The following table gives the maximum atomic spin moments of 13 crystals of space group Pmm2, as calculated in VASP with SCAN. Structural relaxation was done in advance with PBEsol, and these calculations start from the relaxed structures. The mean atomic mass column follows from the chemical formula and does not depend on the calculations.

| crystal | mean atomic mass (u) | max. spin moment of an atom (μB) |
|---|---|---|
| Fe2Ni2AuPt3 | 126.41 | 3.44 |
| MnFe2Ni2Pt3 | 108.66 | 3.85 |
| Mn2NiCuBiSb | 93.81 | 4.16 |
| FeNi6Pt | 75.39 | 3.17 |
| Fe4TeSe3 | 73.49 | 2.50 |
| Co11Rh | 62.60 | 1.85 |
| Al8Co3Cu3Pt2 | 60.84 | 0.95 |
| V2AuBiO6 | 60.38 | 0.80 |
| FeCoNi2 | 58.04 | 3.04 |
| Al8Co3NiCu3Pt | 52.32 | 0.84 |
| VSn2SbO6 | 50.61 | 0.98 |
| Na4Cr4As3P | 46.31 | 2.87 |
| Al8Co3Ni2Cu3 | 43.79 | 0.79 |

Of the crystals in the table, Mn2NiCuBiSb has the largest maximum atomic spin moment, at 4.16 μB, and Al8Co3Ni2Cu3 has the smallest, at 0.79 μB. The maximum atomic spin moment and the mean atomic mass mostly move in the same direction. A crystal with a larger maximum atomic spin moment usually also has a higher mean atomic mass. Compare Na4Cr4As3P and Al8Co3Cu3Pt2: the maximum atomic spin moment is larger for Na4Cr4As3P (2.87 μB as opposed to 0.95 μB), yet the mean atomic mass of Na4Cr4As3P is lower, at 46.31 u against 60.84 u.